### Computed band gaps of crystals that contain oxygen

The table lists the band gaps of 13 crystals that contain oxygen, calculated with TPSS in Quantum ESPRESSO. Before these calculations, r2SCAN relaxes the crystal structures. Unlike the other columns, the mean atomic mass follows directly from the formula.

```
crystal             mean atomic mass (u)  band gap (eV)
YScO3 (R-3c)                        36.4           3.99
LaAlO3 (R-3c)                       42.8           3.96
ZrHfTi2O8 (P422)                    41.1           3.22
LaZrNO2 (Pmma)                      55.2           1.38
LaHfNO2 (Pmma)                      72.7           1.31
NaBO2 (P2_1/c)                      16.4           4.95
CaZn2O3 (P3m1)                      36.5           1.38
PdO (rock salt)                     61.2           0.00
LaVO4 (I4_1/amd)                    42.3           3.26
Ba2TiTaO6 (P4/mmm)                  59.9           0.00
Ba2TiRuO6 (Fm-3m)                   52.0           0.00
Zr3HfO8 (P1)                        48.3           3.87
BaSrZr2O6 (P4/mmm)                  50.3           3.44
```

The 3 crystals that contain titanium have a mean band gap of 1.07 eV, the others one of 2.75 eV. Crystals with a larger band gap mostly have a lower mean atomic mass. Zr3HfO8 and CaZn2O3 go against this tendency: Zr3HfO8 has the larger band gap (3.87 eV against 1.38 eV), yet its mean atomic mass is higher (48.3 u against 36.5 u).